## Crystals of space group Pm-3m that contain carbon and their maximum atomic spin moment, lattice parameter a and density

In this section I turn to 18 crystals of space group Pm-3m that contain carbon. Their maximum atomic spin moment, lattice parameter a and density, as listed below, come from calculations with PBE that I carried out in VASP. I have included the mean atomic mass for reference. It is taken from the formula, not computed.

```
crystal  max. spin moment of an atom (μB)  a (Å)  mean atomic mass (u)  density (g/cm³)
LiNi3C                               0.19   3.76                    39             6.11
LiCo3C                               0.73   3.72                    39             6.31
AlFe3C                               1.11   3.75                    41             6.49
Fe4C                                 3.04   3.76                    47             7.33
Mn3ZnC                               2.40   3.87                    48             6.94
Mn3GaC                               1.42   3.81                    49             7.41
Co4C                                 2.03   3.73                    50             7.94
Mn3GeC                               1.03   3.79                    50             7.61
Mn3AsC                               1.03   3.81                    50             7.57
ZnCo3C                               0.40   3.73                    51             8.11
Mn3InC                               2.08   3.94                    58             7.90
Mn3SnC                               1.12   3.89                    59             8.34
Fe3HgC                               2.21   3.93                    76            10.42
IrCo3C                               1.32   3.78                    76            11.71
Gd3AlC                               6.82   4.94                   102             7.04
Gd3TiC                               6.98   5.01                   106             7.03
Gd3SnC                               6.86   4.95                   120             8.26
Gd3SbC                               6.83   4.93                   121             8.39
```

No crystal in the table exceeds Gd3TiC in maximum atomic spin moment (6.98 μB), and none falls below LiNi3C (0.19 μB). Looking down the table, I see that the crystals with a larger maximum atomic spin moment mostly show a larger lattice parameter a too. A counterexample: Fe4C (maximum atomic spin moment 3.04 μB, lattice parameter a 3.76 Å) and Mn3SnC (maximum atomic spin moment 1.12 μB, lattice parameter a 3.89 Å). The maximum atomic spin moment of Fe4C is larger, yet its lattice parameter a is smaller. Among the crystals that contain gadolinium, of which there are 4, the maximum atomic spin moment averages 6.87 μB, while among the rest it averages 1.44 μB.